Crystals of space group Imma: mean nearest-neighbour distance and density

Calculations with PET-MAD-S 1.6, run in UPET 0.3.1, supply the mean nearest-neighbour distance and density of the 9 crystals of space group Imma in the table. The calculations play no part in the mean atomic mass, which the formula already gives.

```
crystal    mean atomic mass (u)  mean nearest-neighbour distance (Å)  density (g/cm³)
Mg2SnO4                    33.0                                2.018             4.76
SrTiO3                     36.7                                2.091             5.12
Si4Ge                      37.0                                2.365             2.98
CoSbO4                     40.8                                1.930             5.64
Ge2C                       52.4                                1.914             5.73
CsPd2F5                    55.1                                2.176             5.25
BaSrCl2F2                  55.6                                2.746             4.25
MgZnPt                     94.9                                2.654             9.82
Sn                        118.7                                3.021             7.18
```

Crystals with a higher mean atomic mass tend to have a larger mean nearest-neighbour distance as well. Compare Ge2C with SrTiO3: the mean atomic mass of Ge2C, 52.4 u, exceeds that of SrTiO3, 36.7 u, yet the mean nearest-neighbour distance of Ge2C, 1.914 Å, is smaller than the 2.091 Å of SrTiO3. At the top of the range in mean nearest-neighbour distance stands Sn with 3.021 Å. At the bottom stands Ge2C with 1.914 Å. For CsPd2F5 the mean atomic mass is 55.1 u and for BaSrCl2F2 it is 55.6 u, almost the same, but the mean nearest-neighbour distance reaches 2.176 Å and 2.746 Å respectively.